For 16 crystals that contain lead, the minimum direct gap and formation energy are given in the following table. The values were obtained from calculations with PBE in Quantum ESPRESSO. Unlike the other values, the mean atomic mass is not a calculated result. It is taken from the formula.

| crystal | mean atomic mass (u) | minimum direct gap (eV) | formation energy (eV/atom) |
|---|---|---|---|
| Si3PbO8 (Cmmm) | 35.0 | 1.535 | −1.97 |
| Mg3PbF8 (Cmmm) | 36.0 | 3.873 | −3.04 |
| Ti2SnPbO6 (R32) | 51.8 | 1.141 | −2.24 |
| HfAl2PbO6 (P4/mmm) | 53.6 | 3.063 | −2.46 |
| Ga2PbO4 (Ama2) | 58.7 | 3.566 | −1.65 |
| PbTiO3 (Amm2) | 60.6 | 2.654 | −2.29 |
| La2SnPbO6 (R-3) | 70.0 | 2.982 | −2.32 |
| ScPb2BiO6 (Fm-3m) | 76.4 | 1.783 | −1.55 |
| PtPb3S8 (R-3m) | 89.4 | 0.285 | −0.10 |
| CsPbIF2 (Pmmm) | 101.0 | 3.083 | −2.05 |
| CdPbSe2 (R3m) | 119.4 | 1.167 | −0.49 |
| Pb5Se3S2 (R-3m) | 133.7 | 0.447 | −0.56 |
| HgPbSe2 (P3m1) | 141.4 | 0.529 | −0.28 |
| Pb4TeSe2S (R3m) | 143.3 | 0.568 | −0.52 |
| SnPb2Te4 (Ama2) | 149.1 | 0.629 | −0.24 |
| Pb3TeSe2 (Immm) | 151.2 | 0.422 | −0.50 |

The lowest formation energy in this set, −3.04 eV/atom, belongs to Mg3PbF8, and the highest formation energy, −0.10 eV/atom, belongs to PtPb3S8. In general, the formation energy tends to be lower where the minimum direct gap is larger. This is a tendency, not a strict rule.

Not all crystals follow the trend, as Ga2PbO4 and PbTiO3 show. The minimum direct gap is larger for Ga2PbO4 (3.566 eV versus 2.654 eV), but the formation energy of Ga2PbO4, −1.65 eV/atom, is higher than that of PbTiO3, −2.29 eV/atom. A mean formation energy of −0.47 eV/atom is found for the 5 crystals that contain selenium, and one of −1.81 eV/atom for all the others.